The table lists the Young's modulus and volume per atom of 16 crystals of space group Cm, all calculated with SevenNet-0 in SevenNet.

| crystal | Young's modulus (GPa) | volume per atom (Å³) |
|---|---|---|
| Sc2AlGaN4 | 303.1 | 10.41 |
| AlGa2In3N6 | 173.6 | 13.63 |
| TaWMoSi6 | 173.2 | 14.05 |
| TiSiC2 | 165.4 | 11.70 |
| W2MoSi3Ge3 | 146.8 | 14.54 |
| ZnIn4SnN6 | 135.3 | 15.39 |
| BaSrIn2O5 | 105.1 | 16.99 |
| Mg3ZnCdO5 | 103.9 | 13.14 |
| Y2HfGeO7 | 100.0 | 15.50 |
| NbAsP | 98.1 | 17.64 |
| AlGa2AsP2 | 84.5 | 21.70 |
| Ti2Al3Cu | 74.1 | 15.29 |
| AlIn3BP5 | 69.6 | 21.54 |
| Al2In3As5 | 57.3 | 27.01 |
| MnCdSeS | 32.6 | 26.01 |
| ScAlGaInSe6 | 31.0 | 24.05 |

Sorting the table by Young's modulus shows the volume per atom decreasing for the most part. W2MoSi3Ge3 and Mg3ZnCdO5 do not fit the pattern. With 146.8 GPa, W2MoSi3Ge3 has a higher Young's modulus than Mg3ZnCdO5 with 103.9 GPa, yet the volume per atom of W2MoSi3Ge3 (14.54 Å³) is larger than that of Mg3ZnCdO5 (13.14 Å³). Sc2AlGaN4 shows the highest Young's modulus in the table (303.1 GPa), ScAlGaInSe6 the lowest (31.0 GPa).